## Effective electron mass, minimum direct gap and formation energy for a set of crystals that contain sulfur

For 7 crystals that contain sulfur we calculated the effective electron mass, minimum direct gap and formation energy with PBE, running CP2K, and the results are summarised below. Note on the columns: the mean atomic mass is taken from the formula, not calculated.

```
crystal            mean atomic mass (u)  electron mass (mₑ)  minimum direct gap (eV)  formation energy (eV/atom)
ZrS2O6 (Pa-3)                     27.93               1.060                     3.33                     -1.7703
Na2Nb2S3O3 (R3)                   37.60               0.960                     1.32                     -1.5621
Zr3HfS8 (C222)                    59.05               0.210                     0.35                     -1.4907
CsK5S6 (Amm2)                     43.40               0.540                     1.63                     -0.9669
K6TaNbS16 (C2)                    42.56               1.127                     0.89                     -0.8112
Zn5Te2SeS2 (Imm2)                 72.52               0.102                     0.98                     -0.6473
AgBS2 (I-42d)                     45.70               0.390                     2.40                     -0.2569
```

AgBS2 has the highest formation energy in the table (-0.2569 eV/atom), and ZrS2O6 the lowest formation energy (-1.7703 eV/atom). Crystals with a higher formation energy tend to have a higher mean atomic mass as well. Compare K6TaNbS16 and Zr3HfS8: -0.8112 eV/atom against -1.4907 eV/atom for the formation energy, but 42.56 u against 59.05 u for the mean atomic mass, so the mean atomic mass of K6TaNbS16 is lower despite its higher formation energy.